The table lists net spin moment per atom and degree of spin polarisation near the Fermi level for 17 crystals of space group Amm2, calculated with PBE in GPAW. The mean atomic mass follows directly from the composition and was not calculated.

```
crystal      net moment per atom (μB)  mean atomic mass (u)  degree of spin polarisation (%)
TiCrMo2B4                        0.06                  41.9                                8
ZrTiFe2H2                        0.10                  42.1                               18
V3Ge4Pb                          0.12                  81.3                               16
Zr2VRu3Si3                       0.14                  69.0                               22
KScRu2O6                         0.16                  38.2                               18
Co2Cu3AgSn2                      0.22                  81.7                               34
MgMnSn2H6                        0.25                  32.3                               34
Cd3NiS4                          0.25                  65.5                               71
LuFeC2                           0.27                  63.7                               31
MnCoB2                           0.43                  33.9                               34
NbFePb2O6                        0.44                  65.9                               61
VFeB2                            0.44                  32.1                               10
Ga2FeAg                          0.57                  75.8                               53
FeIrP                            0.69                  93.0                               61
MnFeNi5Pd                        1.23                  63.8                               43
MnFeCoNi                         2.13                  57.1                               59
FeCo                             2.19                  57.4                               60
```

Crystals with a higher degree of spin polarisation near the Fermi level mostly have a larger net spin moment per atom as well. An exception: Cd3NiS4 has a higher degree of spin polarisation near the Fermi level than MnFeNi5Pd (71 % against 43 %), while its net spin moment per atom is smaller (0.25 μB against 1.23 μB).

Net spin moment per atom ranges from 0.06 μB for TiCrMo2B4 to 2.19 μB for FeCo. The degree of spin polarisation near the Fermi level barely separates NbFePb2O6 from FeCo (61 %, 60 %). The net spin moment per atom does: 0.44 μB for NbFePb2O6, 2.19 μB for FeCo.